Using the unnamed code with PBE, the shortest interatomic distance and volume per atom were calculated for 10 crystals that contain magnesium, and the results are collected in the table below. The mean atomic mass does not come from the calculations, since it is fixed by the chemical formula.

```
crystal                   mean atomic mass (u)  shortest distance (Å)  volume per atom (Å³)
Mg2C (Pn-3m)                              20.2                  2.095                  18.9
Mg3SiO (Pm-3m)                            23.4                  2.111                  15.1
KMgF3 (cubic perovskite)                  24.1                  2.027                  13.3
Mg2Si (Fm-3m)                             25.6                  2.756                  21.5
Mg2OsH6 (Fm-3m)                           27.2                  1.697                   8.3
Mg2Ge (antifluorite)                      40.4                  2.780                  22.1
Mg3SnO (Pm-3m)                            41.5                  2.195                  16.9
Mg3Sb2 (P-3m1)                            63.3                  2.847                  26.6
MgTe (zinc blende)                        76.0                  2.819                  34.5
MgTe (wurtzite)                           76.0                  2.818                  34.5
```

The largest shortest interatomic distance is found for Mg3Sb2 and the smallest for Mg2OsH6, with values of 2.847 Å and 1.697 Å. The shortest interatomic distance and the volume per atom seem to follow each other: in most cases, a crystal with a larger shortest interatomic distance also has a larger volume per atom.

Mg3Sb2 and MgTe (wurtzite) go against this tendency. Mg3Sb2 has the larger shortest interatomic distance of the two (2.847 Å against 2.818 Å), but its volume per atom (26.6 Å³) is smaller than that of MgTe (wurtzite) (34.5 Å³). The volume per atom of Mg2Ge is 22.1 Å³ and that of MgTe (wurtzite) is 34.5 Å³, a clear difference, even though their shortest interatomic distance is nearly the same (2.780 Å and 2.818 Å). Volumes calculated with PBE tend to be slightly larger than measured, which makes the densities slightly too low.